**Crystals of space group P4/mmm that contain chlorine compared by lattice parameter a, band gap and formation energy**

Calculated with LDA in CP2K 2026.2, the lattice parameter a, band gap and formation energy of 6 crystals of space group P4/mmm that contain chlorine are collected in the table below. Unlike the other columns, the mean atomic mass is taken from the formula rather than calculated.

| crystal | mean atomic mass (u) | a (Å) | band gap (eV) | formation energy (eV/atom) |
|---|---|---|---|---|
| Rb2CdCl2F2 | 56 | 4.4981 | 3.19 | −2.2216 |
| Cs2CdSnCl6 | 71 | 5.3102 | 0.00 | −1.6452 |
| Cs2GeSnCl6 | 67 | 5.2830 | 0.00 | −1.5738 |
| Cs2CdCl2F2 | 70 | 4.6564 | 3.19 | −2.2431 |
| Na2CdCl2F2 | 38 | 4.2785 | 2.64 | −1.9895 |
| K2CdCl2F2 | 43 | 4.4015 | 3.17 | −2.2075 |

Of the crystals in the table, 3 contain caesium. Their mean band gap is 1.06 eV, compared with 3.00 eV for the remainder. As a general tendency, a larger band gap goes with a lower formation energy in this table.